Crystals that contain bismuth: Young's modulus, elastic constant C13 and elastic constant C44

For 12 crystals that contain bismuth we computed the Young's modulus, elastic constant C13 and elastic constant C44 at the SevenNet-0 level in SevenNet. The results are given in the following table.

```
crystal	structure	Young's modulus (GPa)	C13 (GPa)	C44 (GPa)
LiBiO3	R-3	42	19.9	5.8
GaIn2BiSe6	R3	21	34.7	7.0
Sr4Bi2O	I4/mmm	35	25.5	9.6
GdPtBi	P4_2/mmc	58	72.0	17.0
TlBiTe2	R-3m	32	20.1	17.2
GaFe6Bi	P-6m2	68	88.7	21.6
GaBi3O6	R3	50	52.8	21.8
FeRuBi2O6	R3	73	57.8	30.6
GaBiO3	R32	118	108.8	34.6
Al2RuBiO6	R3	158	87.3	56.6
K2NbBiO6	P4/mmm	190	33.8	61.6
LuAl2BiO6	P4/mmm	278	140.7	111.8
```

For the elastic constant C13, the range runs from 19.9 GPa for LiBiO3 up to 140.7 GPa for LuAl2BiO6. Broadly speaking, the crystals whose Young's modulus is higher are also the ones whose elastic constant C13 is higher. The trend does not hold for K2NbBiO6 and GdPtBi. The Young's modulus is 190 GPa for K2NbBiO6 and 58 GPa for GdPtBi, while the elastic constant C13 is 33.8 GPa for K2NbBiO6, which is lower than the 72.0 GPa of GdPtBi.